**Shear modulus and maximum zone-centre phonon frequency without LO shift of crystals that contain arsenic, calculated values**

Listed in this table are 11 crystals that contain arsenic, together with their shear modulus and maximum zone-centre phonon frequency without LO shift. All values were calculated with PET-OMAD-S using UPET.

```
crystal	structure	shear modulus (GPa)	max. phonon at Γ, no LO shift (cm⁻¹)
AlWAsC	P3m1	24.3	591.8
ZrHf3As3C	Amm2	73.2	492.8
Nb2SiAs	P6_3/mmc	72.2	420.3
Al5As3P2	Cm	37.9	419.8
AlGa3InAs5	Cm	32.9	347.2
Al2In3As5	Imm2	28.0	341.7
Ga2InAsP2	I-4m2	34.4	337.8
ScGaAsP	R3m	9.3	336.2
MgSnAs2	P3m1	16.6	324.5
Al2In2BiSbAs2	Pmm2	22.1	314.8
Pd2BiAs	P-6m2	11.6	191.4
```

The maximum zone-centre phonon frequency without LO shift generally increases with the shear modulus. Where the shear modulus is higher, the maximum zone-centre phonon frequency without LO shift is for the most part higher too. Compare Al5As3P2 and AlWAsC: the shear modulus is higher for Al5As3P2 (37.9 GPa against 24.3 GPa), whereas the maximum zone-centre phonon frequency without LO shift of Al5As3P2 is lower (419.8 cm⁻¹ against 591.8 cm⁻¹). This does not follow the tendency. The values of maximum zone-centre phonon frequency without LO shift lie between 191.4 cm⁻¹, found for Pd2BiAs, and 591.8 cm⁻¹, found for AlWAsC.